### A table of band gap and ionisation energy for films with (110) faces

Here we have calculated the band gap and ionisation energy for 7 films with (110) faces, using PBE0 as the method and the unnamed code as the program, and collected the results in a table. For these calculations we started from crystal structures that had been relaxed with PBEsol.

| crystal | crystal structure | film | band gap (eV) | ionisation energy (eV) |
|---|---|---|---|---|
| MgF2(110) | rutile | 16.4 Å | 8.9 | 10.85 |
| SiGeO4(110) | I4_1md | 8.6 Å | 5.7 | 10.20 |
| Si2N2O(110) | Cmc2_1 | 18.8 Å | 6.0 | 8.03 |
| InAs(110) | zinc blende | 19.4 Å | 1.6 | 5.54 |
| ScAlN2(110) | P4/mmm | 17.2 Å | 2.9 | 4.50 |
| ScInN2(110) | P4/mmm | 4.5 Å | 1.4 | 4.44 |
| ScNiSb(110) | half-Heusler | 10.7 Å | 0.9 | 4.23 |

The band gap and the ionisation energy generally go up together here: where the band gap is larger, the ionisation energy is usually higher too. We should not expect the rule to hold for every pair. For Si2N2O(110) and SiGeO4(110), the band gap values are 6.0 eV and 5.7 eV, so Si2N2O(110) has the larger one, but the ionisation energy values are 8.03 eV and 10.20 eV, and the ionisation energy of Si2N2O(110) is lower. Of all the crystals listed, MgF2(110) has the largest band gap (8.9 eV) and ScNiSb(110) the smallest (0.9 eV).